In UPET, we ran PET-OMat-S calculations on 20 crystals of three elements. The table holds the resulting Young's modulus, formation energy and volume per atom.

| crystal | Young's modulus (GPa) | formation energy (eV/atom) | volume per atom (Å³) |
|---|---|---|---|
| W3Mo2N5 (Amm2) | 355.32 | -0.294 | 10.283 |
| Sc3Ga2N5 (Immm) | 240.08 | -1.172 | 10.869 |
| TaSi5C6 (P31m) | 324.21 | -0.079 | 11.083 |
| Co5NiCu2 (P4/mmm) | 201.16 | 0.090 | 11.111 |
| Ta4Nb3C7 (R3m) | 429.68 | -0.592 | 11.315 |
| ScTaB2 (Pmn2_1) | 374.49 | -0.647 | 12.102 |
| NiCuRh (Imm2) | 184.78 | 0.076 | 12.393 |
| Zr2Si3C5 (P3m1) | 135.80 | -0.073 | 12.848 |
| TiTaN (Cmmm) | 305.47 | -1.116 | 13.003 |
| CoIrSi2 (Pmn2_1) | 223.90 | -0.587 | 13.220 |
| FeCoPt2 (Pmm2) | 229.65 | -0.170 | 13.351 |
| CaZrCo10 (P6/mmm) | 89.88 | -0.007 | 13.387 |
| Mn2CdSi (P4/mmm) | 78.16 | -0.034 | 14.030 |
| NiRuSi4 (P4/nmm) | 93.12 | -0.342 | 14.291 |
| MnAuSi (half-Heusler) | 66.47 | 0.047 | 18.076 |
| In2Ni3Bi2 (C2/m) | 87.71 | -0.031 | 19.986 |
| RbGa6Au4 (P-6m2) | 60.03 | -0.262 | 20.412 |
| Al2AsP (Cm) | 107.38 | -0.547 | 22.163 |
| Ga6SbAs5 (Cm) | 86.70 | -0.281 | 24.833 |
| Mg3CdTe4 (Cm) | 33.04 | -0.776 | 34.986 |

Crystals with a higher Young's modulus tend to have a smaller volume per atom. Not every pair fits. Take Al2AsP (Young's modulus 107.38 GPa, volume per atom 22.163 Å³) and Mn2CdSi (Young's modulus 78.16 GPa, volume per atom 14.030 Å³): Al2AsP has the higher Young's modulus, yet its volume per atom is larger. The tendency is broken once more by ScTaB2 and Sc3Ga2N5. Although the Young's modulus of ScTaB2 is higher (374.49 GPa against 240.08 GPa), the volume per atom of ScTaB2 is larger, with 12.102 Å³ against 10.869 Å³. The Young's modulus ranges from 33.04 GPa for Mg3CdTe4 to 429.68 GPa for Ta4Nb3C7. Among the crystals in the table, 4 contain tantalum. Their mean Young's modulus is 358.46 GPa, compared with 142.07 GPa for all others.